**Computed distance to the site's neighbours and change in volume per atom of point defects in crystals that contain aluminium**

Each row is one of 21 point defects in crystals that contain aluminium. The columns give the distance to the site's neighbours and change in volume per atom. These are calculated values, obtained with MACE-MPA-0 in MACE.

| crystal | crystal structure | defect | mean distance to neighbours (Å) | change in volume (%) |
|---|---|---|---|---|
| GaAlN2 | Cm | 25% Si | 1.8034 | -2.1 |
| AlIn4As3P2 | R3m | Zn-doped, cell of 30 atoms | 2.4867 | -1.3 |
| Al6Ni5Rh | P4/mmm | 8.33% Si | 2.4566 | -0.7 |
| Al8Cu6IrRu | Cmmm | 8.33% Ni | 2.7251 | -0.7 |
| Al2In2AsN3 | Pm | Si-doped, cell of 32 atoms | 2.4561 | -0.6 |
| AlGa3Sb4 | P3m1 | Se-doped, cell of 32 atoms | 2.6558 | -0.6 |
| AlAg | P3m1 | Li-doped, cell of 32 atoms | 2.9319 | -0.5 |
| TaAlO4 | I4_1md | Nb-doped, cell of 36 atoms | 2.0159 | 0.1 |
| AlAs | wurtzite | Sn-doped, cell of 36 atoms | 2.6337 | 0.3 |
| Ti6AlGaC2 | P4/mmm | 4.17% Mg | 2.1014 | 0.6 |
| Nb4Al3 | P6/mmm | Hf-doped, cell of 28 atoms | 3.1096 | 0.6 |
| Al2Ga4P3N3 | P3m1 | Cd-doped, cell of 36 atoms | 2.2782 | 0.7 |
| LaYAl2O6 | R32 | Bi-doped, cell of 40 atoms | 2.3622 | 0.9 |
| VAl3 | I4/mmm | 11.1% Ta | 2.7712 | 1.0 |
| AlGa2As3 | Cm | Sn-doped, cell of 24 atoms | 2.6332 | 1.2 |
| Li2AlGaO4 | C222_1 | 25% Ti | 1.8531 | 1.4 |
| Al2CuAg | P-6m2 | 11.1% In | 2.9260 | 1.7 |
| Al3Cu2 | P-3m1 | In-doped, cell of 30 atoms | 2.6302 | 1.9 |
| Al2CoCu3 | R-3m | 16.7% Pt | 2.5841 | 2.3 |
| AlNi | CsCl type | In-doped, cell of 32 atoms | 2.6866 | 3.4 |
| ScAl2InN4 | I-4 | 25% Cd, −1% biaxial strain in the (001) plane | 2.2062 | 5.7 |

The distance to the site's neighbours does not follow the change in volume per atom in any clear way in these data. ScAl2InN4 with 25% Cd has the largest change in volume per atom in the table, 5.7 %. GaAlN2 with 25% Si has the smallest change in volume per atom, -2.1 %.